**Computed mean nearest-neighbour distance and surface energy of films with (11-20) faces that contain oxygen**

Calculations with MACE-MPA-0+D3(BJ), run in MACE 0.3.16, gave the mean nearest-neighbour distance and surface energy of 10 films with (11-20) faces that contain oxygen, which are listed in the table.

| crystal | crystal structure | film | mean nearest-neighbour distance (Å) | surface energy (J/m²) |
|---|---|---|---|---|
| ZnSiO3(11-20) | R3m | 11.0 Å | 1.7607 | 0.12 |
| TiO2(11-20) | P6_222 | 9.5 Å | 1.8352 | 0.72 |
| AlInCdO4(11-20) | R3m | 6.7 Å | 1.9716 | 1.09 |
| GaSiO3(11-20) | P-31m | 9.4 Å | 1.7717 | 1.23 |
| InGaZnO4(11-20) | R3m | 8.2 Å | 1.9675 | 1.31 |
| Li2TaNbO6(11-20) | R-3 | 7.8 Å | 1.9136 | 1.46 |
| LuGaO3(11-20) | R3c | 8.1 Å | 1.9394 | 1.50 |
| MgTiO3(11-20) | R3c | 7.6 Å | 1.8850 | 1.69 |
| MgZnO2(11-20) | R-3m | 4.6 Å | 2.0835 | 2.25 |
| Mg3ZnO4(11-20) | R-3m | 7.5 Å | 2.0523 | 2.38 |

The highest surface energy in the table was found for Mg3ZnO4(11-20) (2.38 J/m²), the lowest surface energy for ZnSiO3(11-20) (0.12 J/m²). The surface energy and the mean nearest-neighbour distance mostly rose together: crystals with a higher surface energy generally showed a larger mean nearest-neighbour distance. Against this tendency, MgTiO3(11-20) had a higher surface energy than AlInCdO4(11-20) (1.69 J/m² against 1.09 J/m²) but a mean nearest-neighbour distance that was smaller (1.8850 Å against 1.9716 Å). Among the crystals in the table, 3 contain magnesium. Their mean surface energy came to 2.11 J/m², while the remaining crystals averaged 1.06 J/m².